Calculation setup: PBE, code GPAW 26.7.0. The table gives maximum atomic spin moment and Fermi velocity for 6 crystals that contain mercury.

```
crystal                max. spin moment of an atom (μB)  mean Fermi velocity (×10⁵ m/s)
MnHgSi (half-Heusler)                               4.0                           5.249
CdFe2Hg (Heusler)                                   2.6                           1.537
Mn2CdHg (Heusler)                                   3.7                           4.121
MnHgPI (P3m1)                                       3.1                           2.312
MnHg (CsCl type)                                    3.7                           4.429
CdCo2Hg (Heusler)                                   1.1                           1.614
```

Sorting by Fermi velocity roughly sorts by maximum atomic spin moment as well, with a higher Fermi velocity usually meaning a larger maximum atomic spin moment. The tendency breaks for CdCo2Hg and CdFe2Hg. Although the Fermi velocity of CdCo2Hg (1.614 ×10⁵ m/s) is higher than that of CdFe2Hg (1.537 ×10⁵ m/s), the maximum atomic spin moment of CdCo2Hg (1.1 μB) is smaller than that of CdFe2Hg (2.6 μB). 3 of the crystals contain cadmium. Their mean Fermi velocity is 2.424 ×10⁵ m/s, compared with 3.997 ×10⁵ m/s for the rest. Of all entries, MnHgSi has the highest Fermi velocity, at 5.249 ×10⁵ m/s. CdFe2Hg has the lowest, at 1.537 ×10⁵ m/s.